Band gap and effective electron mass of crystals that contain indium

The following band gap and effective electron mass values were obtained from unnamed-code calculations with r2SCAN+rVV10+SOC. The set comprised 6 crystals that contain indium.

| crystal | band gap (eV) | electron mass (mₑ) |
|---|---|---|
| InTe (P6_3/mmc) | 0.6 | 0.285 |
| LaIn2N3 (P-3m1) | 0.8 | 0.160 |
| InSe (P6_3/mmc) | 0.8 | 0.114 |
| InS (P6_3/mmc) | 1.3 | 0.175 |
| YSc2In2N5 (Imm2) | 1.4 | 0.324 |
| ScInS2 (P6_3/mmc) | 0.6 | 0.416 |

The data showed no consistent trend between the effective electron mass and the band gap.